The table lists the ionisation energy and mean nearest-neighbour distance of 6 films that contain oxygen, calculated with rev-vdW-DF2 in CP2K.

| crystal | crystal structure | film | ionisation energy (eV) | mean nearest-neighbour distance (Å) |
|---|---|---|---|---|
| Sr2PdO3(001) | Immm | 12.7 Å | 3.11 | 2.194 |
| LaYO3(11-20) | P3m1 | 3.8 Å | 4.51 | 2.181 |
| MgO(110) | rock salt | 4.5 Å | 4.63 | 2.092 |
| HfO2(100) | – | 7 Å, O at the surface | 6.17 | 2.002 |
| ZrHfO4(100) | Cmmm | 10.4 Å | 7.23 | 2.017 |
| GePbO4(010) | – | 10 Å, O at the surface | 7.32 | 1.984 |

Of all entries, GePbO4(010) has the highest ionisation energy, 7.32 eV, and Sr2PdO3(001) the lowest, 3.11 eV. In this table, the mean nearest-neighbour distance tends to fall as the ionisation energy rises. ZrHfO4(100) has a higher ionisation energy than HfO2(100) (7.23 eV against 6.17 eV), yet its mean nearest-neighbour distance is larger: 2.017 Å against 2.002 Å.